The table lists 10 crystals that contain silicon. For each, it gives the density, volume per atom and formation energy. The values were calculated with MACE-MPA-0 in MACE.

| crystal | structure | density (g/cm³) | volume per atom (Å³) | formation energy (eV/atom) |
|---|---|---|---|---|
| TiSi2SnO8 | P3m1 | 2.223 | 21.83 | −2.60 |
| Zn3CdSiSnO8 | R3m | 5.915 | 11.70 | −1.73 |
| SiGePbO6 | P2 | 4.193 | 17.77 | −1.72 |
| DyMn2Si2 | I4/mmm | 6.935 | 15.73 | −0.67 |
| Ni7PtSi8 | Cm | 6.878 | 12.53 | −0.52 |
| CoPdRuSi6 | I4mm | 5.480 | 14.64 | −0.33 |
| CoIr5Si2Ge | Pm | 15.439 | 13.73 | −0.28 |
| BaAlCdSi2 | P3m1 | 4.192 | 26.37 | −0.15 |
| ZrNiSi2Ge2 | C2 | 6.133 | 15.85 | −0.14 |
| Si5Sn | P2/m | 3.165 | 22.66 | 0.08 |

Of all the crystals, CoIr5Si2Ge reached the highest density: 15.439 g/cm³. TiSi2SnO8 had the lowest density: 2.223 g/cm³. A larger volume per atom generally went with a lower density. This was a tendency, not a strict rule. DyMn2Si2 went against this. Its volume per atom was larger than that of Zn3CdSiSnO8 (15.73 Å³ against 11.70 Å³). Yet its density was higher: 6.935 g/cm³ against 5.915 g/cm³. DyMn2Si2 was denser than Zn3CdSiSnO8. This held even though DyMn2Si2 had the larger volume per atom. Its atoms weighed more on average: 65.7 u compared with 41.7 u. With density equal to mean atomic mass over volume per atom, that was enough. The 3 crystals that contain germanium had a mean density of 8.588 g/cm³. The others averaged 4.970 g/cm³.